## Crystals of space group P4/mmm: density and elastic constant C13

This table holds calculated density and elastic constant C13 for 11 crystals of space group P4/mmm. The method was PET-OMat-S, run in UPET.

```
crystal     density (g/cm³)  C13 (GPa)
NiW                    15.1     185.58
Mn5Co4Pd                8.3     169.77
Ta2WMo3                13.9     162.13
NbZn2Ni9                8.9     151.13
MnNi6Pt                10.7     146.53
TiNbAl2Pt4             13.0     143.08
MnFeCoNi5               8.7     116.54
Ti3NbCu2                6.5     102.59
HfVSiC                  7.8      51.53
In4NiCu                 7.7      40.54
NaLiCl2                 2.1      15.99
```

Crystals with a higher density tend to have a higher elastic constant C13 as well. The rule is not strict. Compare TiNbAl2Pt4 and Mn5Co4Pd. TiNbAl2Pt4 has the higher density, 13.0 g/cm³ against 8.3 g/cm³. But its elastic constant C13, 143.08 GPa, is lower than the 169.77 GPa of Mn5Co4Pd. Of all the crystals here, NiW has the highest density: 15.1 g/cm³. At the other end sits NaLiCl2, with 2.1 g/cm³.